Films that contain selenium: band gap and ionisation energy

For 12 films that contain selenium, we calculated the band gap and ionisation energy with rSCAN as implemented in VASP 6.6.1. The geometries come from an earlier relaxation with PBEsol.

```
crystal             crystal structure    film  band gap (eV)  ionisation energy (eV)
BiSbSe3(010)                       Cc  14.9 Å           0.86                    5.02
ZnCd3Se4(010)                      Cm   6.3 Å           2.25                    6.14
Sn2PbTe2Se(11-20)                P3m1   8.8 Å           0.79                    4.71
Ge2SnSe3(11-20)                  P3m1   8.0 Å           0.88                    4.95
Sb4Te3Se3(010)                   C2/m   8.3 Å           1.03                    5.10
GeSnSb2Te3Se2(010)                 Cm   5.9 Å           0.84                    4.55
ZrSe2(100)                     Pca2_1   6.7 Å           1.00                    4.34
HgPb3Te3Se(010)                  Amm2   6.1 Å           0.68                    4.68
Ge4SnTe3Se2(010)                   Cm   4.1 Å           0.78                    4.77
CdSe(10-10)                  wurtzite  11.2 Å           1.56                    5.98
Hg3Te2Se(100)                   I-4m2   4.5 Å           1.23                    5.27
ZnHgSeS(11-20)                   P3m1  10.1 Å           1.39                    5.93
```

The ionisation energy is highest for ZnCd3Se4(010) and lowest for ZrSe2(100). On the whole, the ionisation energy and the band gap rise together, with a higher ionisation energy mostly matching a larger band gap. A departure from this pattern appears for Ge4SnTe3Se2(010) and ZrSe2(100). The ionisation energy is higher for Ge4SnTe3Se2(010) (4.77 eV) than for ZrSe2(100) (4.34 eV), yet the band gap is smaller for Ge4SnTe3Se2(010) (0.78 eV) than for ZrSe2(100) (1.00 eV). Separating the 4 crystals that contain tin from the rest gives mean ionisation energy values of 4.75 eV and 5.31 eV, respectively.